## Calculated band gap on the k-point mesh, volume per atom, formation energy and maximum atomic spin moment of crystals of space group I-4m2

For 11 crystals of space group I-4m2, the table reports band gap on the k-point mesh, volume per atom, formation energy and maximum atomic spin moment as obtained from calculations with PBE+U. These calculations were carried out in VASP. Gaps under 0.1 eV are given as zero.

```
crystal     gap on the k-point mesh (eV)  volume per atom (Å³)  formation energy (eV/atom)  max. spin moment of an atom (μB)
Gd2Pt7SiP3                          0.00                  17.2                       -0.84                               6.9
Gd2AlNi7P3                          0.00                  14.0                       -0.84                               6.9
MgFeCo4O8                           1.75                   9.8                       -1.65                               3.7
Mn5CuO8                             0.00                  11.4                       -1.86                               4.5
Cr4FePbO8                           1.54                  12.2                       -2.07                               3.7
MnTl4F7                             1.71                  25.4                       -2.21                               3.9
V4FeCoO8                            1.15                  11.3                       -2.25                               3.7
MgV4FeO8                            1.09                  11.3                       -2.50                               3.7
LaV2BiO8                            3.27                  15.3                       -2.69                               0.0
MnAl4FeO8                           2.91                  10.1                       -2.98                               4.6
GdYV2O8                             2.98                  14.0                       -3.19                               6.8
```

In most cases, a larger band gap on the k-point mesh goes with a lower formation energy. The trend does not hold for MgFeCo4O8 relative to MgV4FeO8. The band gap on the k-point mesh is larger for MgFeCo4O8 (1.75 eV) than for MgV4FeO8 (1.09 eV). The formation energy of MgFeCo4O8 (-1.65 eV/atom) is nonetheless higher than that of MgV4FeO8 (-2.50 eV/atom). The mean band gap on the k-point mesh is 1.84 eV over the 8 crystals that contain oxygen. Over all other crystals it is 0.57 eV.